# Calculated longitudinal speed of sound and entropy at 298 K of crystals that contain copper

For 12 crystals that contain copper, the table lists the longitudinal speed of sound and entropy at 298 K as computed with PBEsol. I ran all calculations in VASP 6.6.1.

```
crystal,longitudinal speed of sound (km/s),entropy at 298 K (J/(K·mol of atoms))
InCuTe2 (I-42d),3.60,43.3
Y2CuIr (P4/mmm),4.27,41.6
LiGa2CuTe4 (I-4),3.52,39.3
CuSn (NiAs type),4.18,39.2
LaCu5 (P6/mmm),4.37,37.1
TiInCu2 (Heusler),5.00,35.5
AlCuAg (P3m1),4.78,35.4
Cu2ZnSnS4 (I-42m),5.06,31.6
SrCu2Si2 (I4/mmm),5.74,30.9
SrCu2O2 (I4_1/amd),4.63,30.5
LaCu2Si2 (Fmmm),5.83,29.9
Li3Cu (Cu3Au type),4.33,27.7
```

As a rule, though not without exceptions, the crystals with a higher entropy at 298 K are those whose longitudinal speed of sound is lower. An exception: TiInCu2 has a higher entropy at 298 K than Li3Cu (35.5 J/(K·mol of atoms) against 27.7 J/(K·mol of atoms)), yet its longitudinal speed of sound of 5.00 km/s is higher than the 4.33 km/s of Li3Cu.